To get a feel for how such data can be read, we start from a table of 8 crystals of space group F-43m that contain nitrogen. Their lattice parameter a and band gap were calculated with PBE in GPAW.

| crystal | a (Å) | band gap (eV) |
|---|---|---|
| TiSi4GeN8 | 8.03 | 2.98 |
| HfSi4GeN8 | 8.15 | 2.74 |
| ZrSi4GeN8 | 8.15 | 2.69 |
| Si4GePbN8 | 8.20 | 1.78 |
| SiGe5N8 | 8.23 | 1.92 |
| YFeNi4N8 | 8.28 | 0.00 |
| Ge5SnN8 | 8.47 | 1.38 |
| Zr5SiN8 | 8.94 | 0.74 |

Of all the crystals listed, Zr5SiN8 has the largest lattice parameter a (8.94 Å) and TiSi4GeN8 the smallest (8.03 Å). The lattice parameter a and the band gap generally move in opposite directions here: where the lattice parameter a is larger, the band gap is usually smaller. An exception can be found in SiGe5N8 and Si4GePbN8. With 8.23 Å, SiGe5N8 has a larger lattice parameter a than Si4GePbN8 with 8.20 Å, yet its band gap (1.92 eV) is larger than the band gap of Si4GePbN8 (1.78 eV).